Below are the densities of states near the Fermi level for 6 crystals that contain scandium, calculated with PBE as implemented in VASP 6.6.1. Before these calculations, all structures had been relaxed with LDA. Unlike the other columns, the mean atomic mass is simply worked out from the formula.

```
crystal	structure	DOS within 0.2 eV of the Fermi level (states/eV per atom)	mean atomic mass (u)
ScZr2C3	I4/mmm	0.32	43.91
Sc5P2N3	R-3m	0.25	32.87
Sc2ZrAs2Se2	Pmmm	0.38	69.85
Ba2ScSbS6	Fm-3m	0.19	63.37
Sc2GaP3	P-6m2	0.23	42.09
Sc2VN3	P-3m1	0.27	30.48
```

The mean atomic mass does not follow the density of states near the Fermi level in any clear way in this set. Of all the entries, Sc2ZrAs2Se2 shows the highest density of states near the Fermi level (0.38 states/eV per atom) and Ba2ScSbS6 the lowest (0.19 states/eV per atom).